The table lists the density of states near the Fermi level and work function of 12 films that contain copper, calculated with LDA in SIESTA. The crystal structures were relaxed beforehand with PBEsol.

```
crystal             crystal structure                     film  DOS within 0.2 eV of the Fermi level (states/eV per atom)  work function (eV)
Al2CuRh(110)                   P4/mmm                    6.3 Å                                                      0.434                 4.8
AlCu(11-20)                      R-3m                    9.6 Å                                                      0.383                 4.3
ZnGaCuIr(100)                       –  10 Å, Cu at the surface                                                      0.341                 4.6
SrNiCuAs2(100)                  I-4m2                    8.3 Å                                                      0.438                 3.7
CuAuSn2(001)                     Pnnm                    8.6 Å                                                      0.356                 4.6
ZrCuSi2(100)                   P4/nmm                    5.5 Å                                                      0.538                 4.2
Zn2Cu5(001)                      C2/m                   11.6 Å                                                      0.326                 4.8
CuAgSn(100)                    I4/mmm                    4.1 Å                                                      0.514                 4.5
Al6Cu3Ir(11-20)                     –   8 Å, Al at the surface                                                      0.266                 4.7
Cu3Sn(100)                       Pmmn                    8.5 Å                                                      0.305                 4.8
Al3Ga3Cu3Ir(11-20)                  –   8 Å, Ga at the surface                                                      0.268                 4.8
SrCu2O3(100)                     Cmmm                    5.9 Å                                                      0.720                 4.4
```

The work function and the density of states near the Fermi level tend to run in opposite directions: a larger work function usually comes with a lower density of states near the Fermi level. Al2CuRh(110) and ZnGaCuIr(100) run against this tendency. The work function is 4.8 eV for Al2CuRh(110) and 4.6 eV for ZnGaCuIr(100), but the density of states near the Fermi level of Al2CuRh(110), 0.434 states/eV per atom, is higher than that of ZnGaCuIr(100), 0.341 states/eV per atom.